Films that contain iodine and their calculated band gap and ionisation energy

Listed below are the band gap and ionisation energy of 6 films that contain iodine, as calculated using LDA and the Quantum ESPRESSO 7.5 code. All structures used here were relaxed beforehand with PBE.

```
crystal,crystal structure,film,band gap (eV),ionisation energy (eV)
Cs2IF(11-20),R-3m,9.6 Å,3.25,5.367
CsI(110),–,"11 Å, Cs at the surface",3.27,5.369
CsRbI2(110),–,"11 Å, Rb at the surface",3.13,5.497
Cu2HgI4(101),I-42m,16.7 Å,0.71,5.527
CsKI2(110),–,"11 Å, K at the surface",3.08,5.610
CsTlI2(110),–,"11 Å, Tl at the surface",2.65,6.025
```

Crystals with a larger band gap tend to have a lower ionisation energy. An exception is CsI(110): its band gap (3.27 eV) is larger than that of Cs2IF(11-20) (3.25 eV), yet its ionisation energy (5.369 eV) is higher than that of Cs2IF(11-20) (5.367 eV). The ionisation energy ranges from 5.367 eV for Cs2IF(11-20) to 6.025 eV for CsTlI2(110).